Defect formation energy, outward shift of the neighbours and gap between filled and empty levels of point defects in crystals that contain gallium

The table below lists the defect formation energy, outward shift of the neighbours and gap between filled and empty levels of 7 point defects in crystals that contain gallium. All values were calculated with PBEsol in the unnamed plane-wave code.

| crystal | crystal structure | defect | defect formation energy (eV) | mean outward shift of neighbours (Å) | gap between filled and empty levels (eV) |
|---|---|---|---|---|---|
| LaGaO3 | Imma | Ga-on-La antisite, cell of 30 atoms | 6.077 | -0.365 | 2.52 |
| GaIn3O6 | R3 | Ga-on-In antisite (site 1 of 3), cell of 40 atoms | -0.335 | -0.118 | 1.29 |
| Al2Ga2SbAs3 | Amm2 | As-on-Sb antisite, cell of 48 atoms | -0.752 | -0.139 | 0.40 |
| GaAlSb2 | P3m1 | Al-on-Ga antisite, cell of 36 atoms | -0.017 | 0.013 | 0.24 |
| AlGa3In2N6 | P3m1 | N vacancy (site 3 of 6), cell of 47 atoms | 2.622 | -0.050 | 0.00 |
| AlGa2BAs4 | P3m1 | As vacancy (next to 3 B and 1 Ga), cell of 31 atoms | 1.467 | 0.592 | 0.00 |
| Al2Ga3InSb6 | Cm | Sb-on-Ga antisite (site 2 of 2), cell of 36 atoms | 1.584 | 0.262 | 0.00 |

As a rough trend, the outward shift of the neighbours is smaller for crystals whose gap between filled and empty levels is larger. The Ga-on-In antisite in GaIn3O6 departs from this tendency: its gap between filled and empty levels is larger than that of the As-on-Sb antisite in Al2Ga2SbAs3 (1.29 eV against 0.40 eV), yet its outward shift of the neighbours is larger (-0.118 Å against -0.139 Å). The defect energies are for neutral defects, with atoms exchanged with the pure elements.